## Electron affinity, ionisation energy and minimum direct gap of films that contain oxygen

Listed are 10 films that contain oxygen with their electron affinity, ionisation energy and minimum direct gap, as calculated with HSE06 in VASP 6.6.1. Structural relaxation preceded these calculations and was done with r2SCAN.

| crystal | crystal structure | film | electron affinity (eV) | ionisation energy (eV) | minimum direct gap (eV) |
|---|---|---|---|---|---|
| WO3(100) | P4/ncc | 5.2 Å | 5.205 | 9.5 | 4.352 |
| ScAsO4(110) | I4_1/amd | 4.8 Å | 3.840 | 9.1 | 5.211 |
| CaWO4(101) | I4_1/a | 4.7 Å | 1.786 | 8.4 | 6.583 |
| NbVO5(010) | Cm | 5.6 Å | 4.457 | 7.6 | 3.348 |
| HfTiO4(010) | P2_12_12 | 7.6 Å | 3.349 | 7.5 | 4.160 |
| Ag2O3(110) | Fdd2 | 16.2 Å | 6.130 | 7.0 | 0.951 |
| Na3In2CoO6(010) | C2/m | 14.1 Å | 2.734 | 5.6 | 2.959 |
| Cu2O(311) | Pn-3m | 6.4 Å | 3.592 | 5.4 | 1.839 |
| LaCuO2(11-20) | R-3m | 9.6 Å | 1.249 | 4.5 | 3.348 |
| K2O(110) | antifluorite | 11.2 Å | 1.253 | 3.2 | 2.066 |

The largest minimum direct gap is found for CaWO4(101) and the smallest minimum direct gap for Ag2O3(110), at 6.583 eV and 0.951 eV. The ionisation energy and the minimum direct gap largely follow each other: a higher ionisation energy usually comes with a larger minimum direct gap. Against this tendency, Ag2O3(110) has a higher ionisation energy than LaCuO2(11-20) (7.0 eV against 4.5 eV) and still a smaller minimum direct gap (0.951 eV against 3.348 eV). A further deviation concerns WO3(100) and CaWO4(101). Although WO3(100) has the higher ionisation energy (9.5 eV, compared with 8.4 eV for CaWO4(101)), its minimum direct gap is smaller, at 4.352 eV compared with 6.583 eV for CaWO4(101).